Summary of Sommerfeld coefficient and quasiparticle mass enhancement for crystals of space group P-6m2 that contain tungsten

For 8 crystals of space group P-6m2 that contain tungsten, the Sommerfeld coefficient and quasiparticle mass enhancement were calculated with PBEsol+DMFT, using w2dynamics, and are summarised in the table. Relaxation of the structures had been carried out beforehand with r2SCAN. The DMFT results are for the paramagnetic state at 600 K. Mean atomic masses were determined from the formulae and are not outputs of the calculations.

| crystal | Sommerfeld coefficient γ (mJ/(K²·mol of atoms)) | mass enhancement | mean atomic mass (u) |
|---|---|---|---|
| Cr3W2N5 | 3.843 | 2.06 | 59.37 |
| V2W3C5 | 1.409 | 1.18 | 71.35 |
| V2W3N5 | 1.257 | 1.14 | 72.34 |
| Al3Ru3W2 | 1.787 | 1.10 | 93.98 |
| WMo3N4 | 1.307 | 1.09 | 65.96 |
| Ir3Ru3W2 | 1.125 | 1.08 | 155.94 |
| Ti2W3N5 | 0.692 | 1.06 | 71.73 |
| W3MoN4 | 1.270 | 1.04 | 87.94 |

Values of the Sommerfeld coefficient range from 0.692 mJ/(K²·mol of atoms) for Ti2W3N5 to 3.843 mJ/(K²·mol of atoms) for Cr3W2N5. A larger Sommerfeld coefficient mostly goes with a larger quasiparticle mass enhancement. An exception is seen for WMo3N4 and V2W3N5: WMo3N4 has the larger Sommerfeld coefficient of the two (1.307 mJ/(K²·mol of atoms) against 1.257 mJ/(K²·mol of atoms)), yet its quasiparticle mass enhancement is smaller (1.09 against 1.14).